## Table of maximum shift of a host atom, defect formation energy and density of states near the Fermi level: point defects in crystals that contain carbon

The maximum shift of a host atom, defect formation energy and density of states near the Fermi level of 6 point defects in crystals that contain carbon were computed with VASP 6.6.1, using LDA, and are shown in the following table.

<table>
<tr><th>crystal</th><th>crystal structure</th><th>defect</th><th>max. shift of a host atom (Å)</th><th>defect formation energy (eV)</th><th>DOS within 0.4 eV of the Fermi level (states/eV per atom)</th></tr>
<tr><td>HfTiC2</td><td>R-3m</td><td>Hf vacancy, cell of 27 atoms</td><td>0.069</td><td>9.419</td><td>0.28</td></tr>
<tr><td>Ti4CN</td><td>Cmmm</td><td>N vacancy, cell of 23 atoms</td><td>0.039</td><td>5.576</td><td>0.72</td></tr>
<tr><td>LuNi2B2C</td><td>I4/mmm</td><td>B vacancy, cell of 29 atoms</td><td>0.236</td><td>2.107</td><td>0.29</td></tr>
<tr><td>HfNbCN</td><td>R3m</td><td>Nb-on-Hf antisite, cell of 28 atoms</td><td>0.029</td><td>1.224</td><td>0.31</td></tr>
<tr><td>ZrTaC2</td><td>R-3m</td><td>H interstitial, cell of 29 atoms</td><td>0.079</td><td>1.091</td><td>0.27</td></tr>
<tr><td>TaNbC2</td><td>R-3m</td><td>Nb-on-Ta antisite, cell of 28 atoms</td><td>0.016</td><td>0.051</td><td>0.33</td></tr>
</table>

No crystal in the table exceeds the maximum shift of a host atom of the B vacancy in LuNi2B2C, which is 0.236 Å, and none falls below that of the Nb-on-Ta antisite in TaNbC2, which is 0.016 Å. In most cases, the crystals with a larger maximum shift of a host atom are those with a lower density of states near the Fermi level. One exception is the N vacancy in Ti4CN. Its maximum shift of a host atom is larger than that of the Nb-on-Hf antisite in HfNbCN (0.039 Å against 0.029 Å), and still its density of states near the Fermi level, at 0.72 states/eV per atom, is higher than that of the Nb-on-Hf antisite in HfNbCN, at 0.31 states/eV per atom. All defects considered here are neutral. Their energies refer to atoms exchanged with the pure elements.